Crystals that contain magnesium compared by formation energy, Debye temperature and shear modulus

We calculated the formation energy, Debye temperature and shear modulus of 7 crystals that contain magnesium with PET-OMat-S, using UPET, and collected the results in the table below.

| crystal | structure | formation energy (eV/atom) | elastic Debye temperature (K) | shear modulus (GPa) |
|---|---|---|---|---|
| Mg3TeSeS | Imm2 | -1.15 | 247 | 15.6 |
| Mg3HgS4 | P3m1 | -1.09 | 266 | 18.3 |
| CaMgAsBr | Pmm2 | -1.08 | 162 | 6.5 |
| MgZnCd2TeS3 | P1 | -0.77 | 239 | 19.2 |
| MgZn3Si2Ge2N8 | P1 | -0.64 | 670 | 101.7 |
| MgMnCu4Si2S8 | Pm | -0.62 | 359 | 29.2 |
| MgNi3C | Pm-3m | -0.16 | 487 | 67.4 |

The highest formation energy in the table belongs to MgNi3C (-0.16 eV/atom), and the lowest to Mg3TeSeS (-1.15 eV/atom). Crystals with a higher shear modulus tend to have a higher formation energy as well, though not in every case. For Mg3TeSeS against CaMgAsBr it works the other way: the higher shear modulus belongs to Mg3TeSeS (15.6 GPa against 6.5 GPa), but the formation energy of Mg3TeSeS is lower (-1.15 eV/atom against -1.08 eV/atom).

One limit to keep in mind: calculations of this kind do not show whether a crystal can be made, and some of these exist only on paper.